# Computed volume per atom and density for crystals that contain nickel

For 13 crystals that contain nickel we calculated the volume per atom and density with PBE, using CP2K. The results are collected in the table below.

```
crystal,structure,volume per atom (Å³),density (g/cm³)
ZrNiPt2Ge4,Pm,17.294,10.0
NaNiO2,C2/m,10.280,4.6
Ti7NiSi8,Cm,14.761,4.3
LaNi2Ge2,Fmmm,17.899,7.5
Zr2ZnAl2Ni,C2/m,17.023,5.9
CoNiSiGe,Pm,12.838,7.1
ZrAlNi,P-62m,16.039,6.1
Al4Ni,I4/m,14.611,3.8
NiSi,Cmmm,11.488,6.3
Al6Ni4CuPt,Pm,12.751,7.1
NiPd3Pt2Si3,Amm2,14.182,11.1
Al8NiAgIr2,C222,15.926,6.7
NiIr3Si8,Pmmm,15.039,7.9
```

- The volume per atom spans a range from 10.280 Å³ for NaNiO2 up to 17.899 Å³ for LaNi2Ge2.
- The density and the volume per atom of these crystals do not follow each other in any clear way.
- Density follows directly from two numbers, the mean atomic mass and the volume per atom, as their ratio. Using u and Å³, the ratio times 1.6605 is the density in g/cm³.
- Averaged over the 3 crystals that contain zirconium, the volume per atom is 16.785 Å³, compared with 13.977 Å³ for the remaining crystals.

As a rule, PBE yields slightly larger volumes than measurement, and therefore slightly lower densities.